For 14 crystals that contain gallium, we calculated the elastic constant C13, formation energy and mean nearest-neighbour distance with PET-OMAD-S, using UPET. The results are given below. No calculation enters the mean atomic mass, which is fixed by the chemical formula.

| crystal | C13 (GPa) | formation energy (eV/atom) | mean atomic mass (u) | mean nearest-neighbour distance (Å) |
|---|---|---|---|---|
| BaLi2Ga2 (I4/mmm) | 15 | -0.2904 | 58 | 2.743 |
| NaGaSi (P4/nmm) | 21 | -0.0366 | 40 | 2.753 |
| NaGaSe2 (R-3m) | 22 | -0.7330 | 63 | 2.702 |
| ZnGaInTe4 (I-4) | 25 | -0.3279 | 109 | 2.667 |
| Ga5InAs6 (P3m1) | 28 | -0.2732 | 76 | 2.470 |
| Y6GaPbB2 (P4/mmm) | 28 | -0.3597 | 83 | 2.674 |
| GaIn2P3 (I-4m2) | 54 | -0.2503 | 65 | 2.460 |
| GaBSbN3 (P3m1) | 57 | 0.0544 | 41 | 1.800 |
| Ga3InAsN3 (P3m1) | 72 | -0.1696 | 55 | 2.036 |
| Ga5SbN4 (I-4m2) | 78 | -0.3326 | 53 | 2.058 |
| GaAlN2 (P3m1) | 95 | -1.0481 | 31 | 1.909 |
| Al2Ga3BN6 (P3m1) | 101 | -0.8380 | 30 | 1.825 |
| YAl2GaN4 (P-42m) | 139 | -1.1254 | 34 | 1.971 |
| Ga3InN4 (I4/mmm) | 157 | -0.0265 | 48 | 2.109 |

The elastic constant C13 mostly decreases as the mean nearest-neighbour distance increases. The trend does not hold for Ga3InN4 and GaBSbN3. Although the mean nearest-neighbour distance of Ga3InN4 is larger (2.109 Å compared with 1.800 Å), its elastic constant C13 is higher, at 157 GPa against 57 GPa. The mean elastic constant C13 is 100 GPa among the 7 crystals that contain nitrogen and 28 GPa among the rest.